# Distance to the site's neighbours and maximum gap near the Fermi level in a set of point defects in crystals that contain calcium

This section reports calculated distance to the site's neighbours and maximum gap near the Fermi level for 16 point defects in crystals that contain calcium. All values come from PBEsol calculations carried out in VASP.

```
crystal     crystal structure                                                               defect  mean distance to neighbours (Å)  max. gap near the Fermi level (eV)
Ca4Sb2Se                P-6m2                                                             12.5% Sn                            3.079                               0.259
Ba2CaWS6                 I4/m                                           La-doped, cell of 30 atoms                            3.139                               0.397
CaLiSb                 P4/nmm    Sn-doped, +1% biaxial strain in the (001) plane, cell of 24 atoms                            3.060                               0.499
SrCaH4                 P4/mmm                                                              6.25% O                            2.658                               0.571
Rb2Ca2SbAs               P4mm  Eu-doped, +1.5% biaxial strain in the (001) plane, cell of 24 atoms                            4.065                               0.804
CaLi4N2              I4_1/amd                                                             6.25% Mg                            1.945                               0.858
CaMgAsI                  Pmm2                                            S-doped, cell of 32 atoms                            2.592                               0.937
BaCa2S3                 P-3m1                                           As-doped, cell of 24 atoms                            2.944                               0.966
CaS                 rock salt                                                              12.5% P                            2.853                               1.479
CaMgS2                   R-3m                                           In-doped, cell of 28 atoms                            2.767                               1.859
CaH12I2O6                P321                                            S-doped, cell of 42 atoms                            2.347                               2.256
Ca3WO6                 P2_1/c                                                             8.33% Cl                            2.534                               2.949
CaCO3                    R-3c                                                             16.7% Cu                            2.145                               3.470
CaCl2                    Pnnm                                                              6.25% S                            2.779                               3.805
CaMgO2                   R-3m                                           Li-doped, cell of 28 atoms                            2.306                               4.569
CaMgSi2O6                C2/c                                           Zn-doped, cell of 40 atoms                            2.100                               4.690
```

The maximum gap near the Fermi level ranges from 0.259 eV for Ca4Sb2Se with 12.5% Sn up to 4.690 eV for Zn-doped CaMgSi2O6. The maximum gap near the Fermi level and the distance to the site's neighbours broadly move in opposite directions: entries whose maximum gap near the Fermi level is larger mostly have a distance to the site's neighbours that is smaller. One departure from the trend involves CaCl2 with 6.25% S and CaLi4N2 with 6.25% Mg. The maximum gap near the Fermi level is 3.805 eV for CaCl2 with 6.25% S and 0.858 eV for CaLi4N2 with 6.25% Mg, whereas the distance to the site's neighbours is 2.779 Å and 1.945 Å respectively, so the distance to the site's neighbours of CaCl2 with 6.25% S is larger despite its larger maximum gap near the Fermi level. Among the crystals that contain oxygen, 5 in all, the mean maximum gap near the Fermi level comes to 3.587 eV, whereas the other entries give a mean of 1.130 eV.